The table lists the ionisation energy, electron affinity and minimum direct gap of 7 films that contain indium. All values were calculated with optB86b-vdW in VASP. Relaxation of the structures preceded these runs and used r2SCAN.

| crystal | crystal structure | film | ionisation energy (eV) | electron affinity (eV) | minimum direct gap (eV) |
|---|---|---|---|---|---|
| AlInP2(100) | P-4m2 | 14.0 Å | 5.4 | 4.4 | 1.47 |
| InAgSe2(110) | I-42d | 13.1 Å | 5.7 | 4.9 | 0.78 |
| InB3Sb2P2(11-20) | R3m | 9.3 Å | 4.9 | 4.5 | 0.60 |
| InAs(110) | zinc blende | 17.2 Å | 4.9 | 4.6 | 0.34 |
| In3SbAsP(010) | Cm | 8.9 Å | 5.0 | 4.1 | 0.89 |
| InBP2(11-20) | R3m | 3.6 Å | 5.5 | 4.3 | 1.21 |
| TaInO4(001) | P2/c | 10.3 Å | 6.9 | 4.1 | 2.75 |

The minimum direct gap spans from 0.34 eV for InAs(110) to 2.75 eV for TaInO4(001). In most cases, where the ionisation energy is higher, the minimum direct gap is larger. Compare InAgSe2(110) and AlInP2(100). InAgSe2(110) has the higher ionisation energy, 5.7 eV against 5.4 eV. Its minimum direct gap, 0.78 eV, is still smaller than the 1.47 eV of AlInP2(100).